The volume per atom and density of crystals that contain gallium

The table below lists the volume per atom and density of 15 crystals that contain gallium, as calculated with CHGNet 0.3.0 in the chgnet package. The mean atomic mass is not a result of the calculations. It follows directly from the chemical formula.

```
crystal	volume per atom (Å³)	density (g/cm³)	mean atomic mass (u)
GaIn4As5 (Imm2)	28.370	5.29	90.4
Ga2In2SbAs2P (C2)	27.006	5.16	84.0
Ga3SbAs2 (I-4m2)	25.691	5.18	80.1
AlGa2As3 (I-4m2)	23.745	4.56	65.2
GaAs (zinc blende)	23.683	5.07	72.3
Ga2S3 (Cc)	22.718	3.44	47.1
Mg14AlGa (Amm2)	21.957	2.07	27.3
AlGaS3 (C2/m)	19.288	3.32	38.6
TiGa3 (I4/mmm)	15.999	6.67	64.3
VGa (Cmcm)	14.280	7.02	60.3
La2MnGaO6 (R-3)	12.357	6.70	49.8
MnGaCo2 (Heusler)	11.701	8.60	60.6
AlGa7N8 (Cm)	11.552	5.63	39.2
GaAl3N4 (Cm)	10.879	3.94	25.8
MgGa2O4 (spinel)	10.791	5.01	32.5
```

As a rule, though not always, the crystals whose mean atomic mass is higher are also those whose volume per atom is larger. An exception is MnGaCo2: its mean atomic mass is higher than that of Mg14AlGa (60.6 u against 27.3 u), yet its volume per atom is smaller (11.701 Å³ against 21.957 Å³). A similar departure is seen with TiGa3 and Ga2S3. The mean atomic mass of TiGa3 is higher than that of Ga2S3, 64.3 u against 47.1 u, but its volume per atom, 15.999 Å³, is smaller than that of Ga2S3, which is 22.718 Å³.